**Maximum atomic spin moments across a set of crystals that contain manganese**

In this section we turn to 16 crystals that contain manganese, whose maximum atomic spin moments were calculated with PBE using FLEUR and are set out in the table below. Unlike the other columns, the mean atomic mass requires no calculation of this kind, since it is fixed by the formula alone.

```
crystal       structure  mean atomic mass (u)  max. spin moment of an atom (μB)
MnO2           I4_1/amd                    29                             2.642
MnO2             P4_2nm                    29                             2.389
LiMn2S4          spinel                    35                             2.486
Mn3Co2O5           R-3m                    36                             4.082
YMn2O4             R-3m                    38                             4.109
YMn2O4             C2/c                    38                             4.105
Mn3CoSi4             R3                    42                             0.641
Mn3Al6NiCu2        P2/m                    43                             2.177
VMnFe2Co2Si2      P-4m2                    49                             2.771
MnFe2Ni            Pmmm                    56                             2.920
Mn2CoCuGe2        P-6m2                    63                             2.850
Mn3Ni8Pt         P4/mmm                    69                             3.329
Mn2Fe4CoPt       P4/mmm                    73                             2.570
MnCo9PdPt          P3m1                    74                             2.992
Mn2Cd2AsPI2        P3m1                    87                             4.020
MnCoPdPt           Pmmm                   104                             3.546
```

In this table the mean atomic mass does not follow the maximum atomic spin moment in any evident manner. Among these crystals the maximum atomic spin moment is largest for YMn2O4 (R-3m), at 4.109 μB, and smallest for Mn3CoSi4, at 0.641 μB. Mn3Co2O5 and Mn2Cd2AsPI2 have nearly the same maximum atomic spin moment, 4.082 μB and 4.020 μB, but their mean atomic masses differ clearly, at 36 u and 87 u.

A calculation of this kind cannot decide whether a crystal can be made, and some of the crystals here exist only on paper.